For 9 point defects in crystals that contain bismuth, maximum gap near the Fermi level, maximum atomic spin moment, change in volume per atom and distance to the site's neighbours were calculated with r2SCAN using the unnamed plane-wave code. The results are given below.

| crystal | crystal structure | defect | max. gap near the Fermi level (eV) | max. spin moment of an atom (μB) | change in volume (%) | mean distance to neighbours (Å) |
|---|---|---|---|---|---|---|
| MnBi2Se4 | C2/m | Pb-doped, cell of 28 atoms | 0.949 | 4.4 | −0.815 | 3.17 |
| ScFeBi2O6 | R3 | 4.17% Cl | 1.700 | 3.7 | 10.962 | 2.88 |
| Bi2SeO2 | I4/mmm | 10% Ru | 0.530 | 1.0 | 0.712 | 2.61 |
| LaBi2IO4 | P4/mmm | Pb-doped, cell of 32 atoms | 1.746 | 0.1 | 1.262 | 2.38 |
| Ca2NbBiO6 | Amm2 | La-doped, cell of 40 atoms | 1.345 | 0.1 | 2.497 | 2.37 |
| Ti4Bi2O11 | C2/m | Ge-doped, cell of 51 atoms | 1.425 | 0.2 | 0.185 | 2.25 |
| MoBiF6 | R-3 | Sb-doped, cell of 32 atoms | 2.244 | 2.0 | −0.964 | 2.21 |
| InBiO3 | R3c | Ti-doped, cell of 40 atoms | 2.350 | 0.8 | −3.120 | 2.13 |
| BiVO4 | I4_1/a | W-doped, cell of 24 atoms | 2.158 | 0.4 | 2.479 | 1.82 |

The largest maximum gap near the Fermi level in the table belongs to Ti-doped InBiO3 (2.350 eV), the smallest to Bi2SeO2 with 10% Ru (0.530 eV). In general, where the distance to the site's neighbours is larger, the maximum gap near the Fermi level is smaller. ScFeBi2O6 with 4.17% Cl and La-doped Ca2NbBiO6 deviate from this tendency. ScFeBi2O6 with 4.17% Cl has the larger distance to the site's neighbours of the two (2.88 Å against 2.37 Å), yet its maximum gap near the Fermi level is larger than that of La-doped Ca2NbBiO6 (1.700 eV against 1.345 eV). Ge-doped Ti4Bi2O11 and Sb-doped MoBiF6 have nearly the same distance to the site's neighbours (2.25 Å and 2.21 Å) but clearly different maximum gaps near the Fermi level (1.425 eV and 2.244 eV).